### Calculated shear modulus, bulk modulus and formation energy of crystals of space group Pmm2

Listed below are 13 crystals of space group Pmm2 together with their shear modulus, bulk modulus and formation energy, as calculated with PET-MAD-S 1.6 using UPET.

```
crystal,shear modulus (GPa),bulk modulus (GPa),formation energy (eV/atom)
Si5Ge2Pb5,21.7,52.55,0.33
In4SbAsN2,28.0,78.70,0.05
InSbAsP,21.6,34.68,-0.04
Ag2AuPd,34.4,116.40,-0.07
GaBAsP,75.4,104.43,-0.18
Al5InSb6,25.0,49.36,-0.26
Ti3Nb3Ga2,47.3,110.59,-0.29
TiTaSi2,75.5,145.68,-0.38
GaIn7As4P4,29.4,61.03,-0.38
TaRuP2,92.8,200.70,-0.63
Ba4AlSn3,16.5,28.13,-0.72
NbV3C2N2,208.9,279.74,-0.86
SrZr2PbS6,19.0,49.69,-1.64
```

Here the bulk modulus varies without clear regard to the formation energy. Among these crystals, Si5Ge2Pb5 has the highest formation energy, at 0.33 eV/atom, and SrZr2PbS6 the lowest, at -1.64 eV/atom.